The 10 crystals of space group P4/mmm in the table below are compared by their volume per atom, formation energy and density. Every entry is a calculated value, obtained with OFR2 as implemented in VASP 6.6.1.

```
crystal      volume per atom (Å³)  formation energy (eV/atom)  density (g/cm³)
MgZr2Ti                      21.1                     -0.0051              5.0
AuPdSn4                      23.5                     -0.2170              9.2
Al2Ru                        16.6                     -0.5033              5.2
Fe2Ni2Ir5Si                  12.4                     -0.0146             16.3
Fe2Ni2Pd5Si                  13.1                     -0.0530             10.0
NaMg4As2P                    22.8                     -0.6047              2.7
CsMg4As2P                    25.5                     -0.7326              3.3
KSrHf2O6                     13.9                     -3.0704              6.9
KMg4As2P                     24.0                     -0.6934              2.7
RbMg4As2P                    24.6                     -0.7102              3.1
```

Of all the entries, CsMg4As2P shows the largest volume per atom and Fe2Ni2Ir5Si the smallest: 25.5 Å³ against 12.4 Å³. As a rule, though not without exceptions, the density falls as the volume per atom rises. One departure from the rule concerns CsMg4As2P and NaMg4As2P. Although CsMg4As2P has the larger volume per atom (25.5 Å³, compared with 22.8 Å³), its density of 3.3 g/cm³ is higher than the 2.7 g/cm³ of NaMg4As2P. With a mean atomic mass of 51.37 u, against 37.63 u for NaMg4As2P, the atoms of CsMg4As2P are heavy enough to make it the denser of the two, even though its volume per atom is larger. The sequence NaMg4As2P 22.8 Å³, KMg4As2P 24.0 Å³, RbMg4As2P 24.6 Å³, CsMg4As2P 25.5 Å³ exchanges one element for the next one down its group, and the volume per atom increases steadily along the way. For the 5 members of the table that contain magnesium, the mean volume per atom comes to 23.6 Å³. The other crystals reach a mean of 15.9 Å³.